**Band gap and lattice parameter a of crystals of space group P3m1 that contain nitrogen**

Values of band gap and lattice parameter a were computed with LAK in VASP 6.6.1 for 11 crystals of space group P3m1 that contain nitrogen. They are listed below.

| crystal | band gap (eV) | a (Å) |
|---|---|---|
| Al3BN4 | 5.1 | 3.003 |
| HfTi4NbN6 | 0.0 | 3.082 |
| Al3SbN2 | 0.0 | 3.104 |
| Al2GaN3 | 3.8 | 3.136 |
| YScAlN3 | 1.0 | 3.213 |
| MgGeN2 | 0.8 | 3.237 |
| Al2InN3 | 1.8 | 3.249 |
| YScGaN3 | 1.4 | 3.269 |
| In2BN3 | 0.6 | 3.322 |
| YScInN3 | 1.7 | 3.364 |
| AlGaPN | 0.2 | 3.500 |

With 3.500 Å, AlGaPN has the largest lattice parameter a in the table, while Al3BN4 has the smallest, 3.003 Å. No clear relation between the band gap and the lattice parameter a can be seen in this table. In the series YScAlN3 3.213 Å, YScGaN3 3.269 Å, YScInN3 3.364 Å, one element is replaced by the next one down its group, and the lattice parameter a increases at every step.